Computed band gap, formation energy and elastic constant C11 across crystals that contain iodine

Each of the 12 crystals that contain iodine in the table was calculated with PBE+D3 in CP2K 2026.2, and the columns give the resulting band gap, formation energy and elastic constant C11. Band gaps from PBE+D3 are usually lower than the measured ones.

| crystal | structure | band gap (eV) | formation energy (eV/atom) | C11 (GPa) |
|---|---|---|---|---|
| Li4PbSe2I2 | P4/mmm | 0.8 | -1.103 | 41.60 |
| Cs2IBr | P4/mmm | 3.5 | -1.976 | 24.56 |
| CaLi4Se2I2 | P4/mmm | 2.5 | -1.451 | 40.15 |
| BaLi4Se2I2 | P4/mmm | 1.4 | -1.446 | 43.74 |
| Rb2IBr | P4/mmm | 3.1 | -1.915 | 30.33 |
| SrLi4Se2I2 | P4/mmm | 2.2 | -1.459 | 43.07 |
| CuAg3I4 | P-43m | 1.0 | -0.377 | 37.17 |
| Al2GePbI2 | P3m1 | 0.0 | -0.244 | 49.20 |
| K2IBr | P4/mmm | 3.0 | -1.868 | 36.84 |
| K4HI3 | P4/mmm | 3.4 | -1.298 | 18.33 |
| Ag2PbAsI | P3m1 | 0.5 | -0.159 | 49.48 |
| CdHgI4 | P-4m2 | 1.5 | -0.718 | 31.68 |

As a tendency, band gap and elastic constant C11 move in opposite directions across these crystals. SrLi4Se2I2 has a larger band gap than CuAg3I4 (2.2 eV against 1.0 eV), yet its elastic constant C11 is higher: 43.07 GPa against 37.17 GPa. Replacing one element by the next in its group raises the elastic constant C11 at each step: CaLi4Se2I2 40.15 GPa, SrLi4Se2I2 43.07 GPa, BaLi4Se2I2 43.74 GPa. Averaged over the 3 crystals that contain lead, the elastic constant C11 is 46.76 GPa, compared with 33.99 GPa for the rest.